Computed formation energy and density of states near the Fermi level for a set of crystals that contain niobium

We calculate the formation energy and density of states near the Fermi level of 8 crystals that contain niobium with PBEsol, using VASP, and collect the results in the table below. The column with the mean atomic mass follows from the formula and does not depend on the calculations.

```
crystal      structure  formation energy (eV/atom)  DOS within 0.2 eV of the Fermi level (states/eV per atom)  mean atomic mass (u)
Nb2W2Mo3           R3m                        0.35                                                       0.80                120.19
Nb3Al2W3           R32                       -0.12                                                       0.93                110.53
NbAg              R-3m                        0.26                                                       0.85                100.39
Ti2Ta2Nb2C3       C2/m                       -0.63                                                       0.47                 75.50
CaNb2PbO6         Amm2                       -2.50                                                       0.32                 52.91
TiNb2Si6          C222                       -0.67                                                       0.25                 44.69
Sc2Nb2CN3         R-3m                       -1.29                                                       0.33                 41.22
NbV3C4           Pm-3m                       -0.49                                                       0.54                 36.72
```

- In general, a higher density of states near the Fermi level goes with a higher formation energy in this table.
- The tendency breaks for Nb3Al2W3 and Nb2W2Mo3. With 0.93 states/eV per atom against 0.80 states/eV per atom, the density of states near the Fermi level of Nb3Al2W3 is higher, yet its formation energy (-0.12 eV/atom) is lower than that of Nb2W2Mo3 (0.35 eV/atom).
- The density of states near the Fermi level ranges from 0.25 states/eV per atom for TiNb2Si6 up to 0.93 states/eV per atom for Nb3Al2W3.